Table of maximum atomic spin moment and volume per atom for crystals that contain boron

Below are the maximum atomic spin moment and volume per atom for 13 crystals that contain boron. I obtained every value from PBEsol calculations run in VASP 6.6.1.

```
crystal,max. spin moment of an atom (μB),volume per atom (Å³)
VFeB8 (P2/m),0.18,7.334
Fe2CoNiB4 (Pmc2_1),0.74,7.684
Fe6CoNiB8 (C2),1.36,7.755
Fe3CoB4 (Imm2),1.48,7.752
Fe4B3 (C2/c),1.70,8.269
Fe3CoNi4B4 (Amm2),1.71,8.531
Fe2CoNiB2 (Pma2),1.71,8.531
PrNi2B2C (I4/mmm),1.72,10.819
MnCo2NiB2 (Cm),1.85,8.523
ErCoAuB2 (I-4m2),2.62,12.170
DyIr3B2 (P6/mmm),4.68,13.195
GdGa3B3 (R3m),6.61,16.895
GdRh3B (Pm-3m),6.81,14.429
```

Among these results, VFeB8 has the smallest volume per atom (7.334 Å³) and GdGa3B3 the largest volume per atom (16.895 Å³). As far as I can see, the maximum atomic spin moment tends to follow the volume per atom: where the volume per atom is larger, the maximum atomic spin moment is usually larger too. The trend fails for Fe3CoNi4B4 and MnCo2NiB2. Fe3CoNi4B4 leads in volume per atom, 8.531 Å³ to 8.523 Å³, and yet its maximum atomic spin moment of 1.71 μB is smaller than the 1.85 μB of MnCo2NiB2.